**Crystals that contain indium, calculated band gaps**

Listed are 10 crystals that contain indium with their band gaps, as calculated with HSE03 in the unnamed plane-wave code. Structural relaxation preceded these calculations and was done with PBE. The mean atomic mass is derived from the formula rather than computed.

| crystal | mean atomic mass (u) | band gap (eV) |
|---|---|---|
| AlGa2In2Sb5 (R3m) | 100 | 0.00 |
| ScGaInAs3 (I4mm) | 76 | 0.00 |
| TaInO4 (P2/c) | 60 | 4.89 |
| GaInN2 (Pna2_1) | 53 | 1.37 |
| GaInN2 (I-42d) | 53 | 1.16 |
| AlInP2 (R3m) | 51 | 1.71 |
| GaInCu2O4 (P-6m2) | 47 | 1.42 |
| Zn4GaInO7 (P6_3/mmc) | 43 | 2.40 |
| ZnAlInO4 (R3m) | 39 | 3.22 |
| KInF4 (I-4m2) | 38 | 5.91 |

The mean atomic mass and the band gap largely run against each other: a higher mean atomic mass usually comes with a smaller band gap. One exception is TaInO4 compared with GaInCu2O4: its mean atomic mass is higher (60 u against 47 u), but its band gap is larger (4.89 eV against 1.42 eV). The 6 crystals that contain gallium have a mean band gap of 1.06 eV, the others one of 3.93 eV.